Computed values of mean nearest-neighbour distance, static permittivity, shear modulus and elastic constant C13 for crystals of two elements

This table holds calculated mean nearest-neighbour distance, static permittivity, shear modulus and elastic constant C13 for 6 crystals of two elements. I ran the calculations in VASP at the PBE level.

| crystal | mean nearest-neighbour distance (Å) | static relative permittivity | shear modulus (GPa) | C13 (GPa) |
|---|---|---|---|---|
| Si3N4 (P6_3/m) | 1.744 | 8.15 | 120.6 | 105 |
| Si9Sn (I-4) | 2.391 | 14.13 | 56.5 | 53 |
| HfO2 (I4_1/amd) | 2.066 | 13.40 | 50.7 | 139 |
| HfO2 (P4_2/nmc) | 2.064 | 179.28 | 48.2 | 57 |
| Lu2O3 (P-3m1) | 2.217 | 20.89 | 43.6 | 102 |
| MgSe (wurtzite) | 2.593 | 7.32 | 15.9 | 32 |

In this table the highest elastic constant C13 belongs to HfO2 (I4_1/amd), with 139 GPa, and the lowest elastic constant C13 to MgSe, with 32 GPa. I find that a larger mean nearest-neighbour distance usually goes with a lower elastic constant C13 here. One deviation concerns HfO2 (I4_1/amd) and Si3N4: with 2.066 Å against 1.744 Å, HfO2 (I4_1/amd) has the larger mean nearest-neighbour distance, yet its elastic constant C13, 139 GPa, is higher than the 105 GPa of Si3N4.